## Point defects in crystals that contain phosphorus: distance to the site's neighbours and change in volume per atom

I ran 10 point defects in crystals that contain phosphorus through UPET 0.3.1 at the PET-OMat-S level. The table gives their distance to the site's neighbours and change in volume per atom.

```
crystal	crystal structure	defect	mean distance to neighbours (Å)	change in volume (%)
AlGaSbP	R3m	14.3% Ge	2.448	-2.08
B6PN5	P31m	16.7% C	1.627	-1.81
GaBP2	R3m	Si-doped, +1% biaxial strain in the (0001) plane, cell of 28 atoms	2.244	-0.56
Fe2P	P4/nmm	12.5% Mn	2.216	0.41
Ga8AsP7	F-43m	7.14% Si	2.379	0.68
Ga3SbAsP	P3m1	25% Te	2.720	0.74
In4SbP3	P-43m	Ge-doped, cell of 32 atoms	2.659	0.80
Al5SbAs3P	R3m	Sn-doped, cell of 40 atoms	2.621	1.47
AlGa4P5	I-4m2	10% Ge	2.452	1.71
AlP	zinc blende	Pb-doped, cell of 32 atoms	2.626	1.85
```

For change in volume per atom, Pb-doped AlP is at the top with 1.85 %. AlGaSbP with 14.3% Ge is at the bottom with -2.08 %. Distance to the site's neighbours and change in volume per atom tend to go together. Where the distance to the site's neighbours is larger, the change in volume per atom is usually larger too. AlGaSbP with 14.3% Ge and Fe2P with 12.5% Mn go against this. AlGaSbP with 14.3% Ge has the larger distance to the site's neighbours of the two (2.448 Å against 2.216 Å), but its change in volume per atom is smaller: -2.08 % against 0.41 %. The distance to the site's neighbours is almost equal for AlGaSbP with 14.3% Ge (2.448 Å) and AlGa4P5 with 10% Ge (2.452 Å). The change in volume per atom is not. It is -2.08 % for AlGaSbP with 14.3% Ge and 1.71 % for AlGa4P5 with 10% Ge.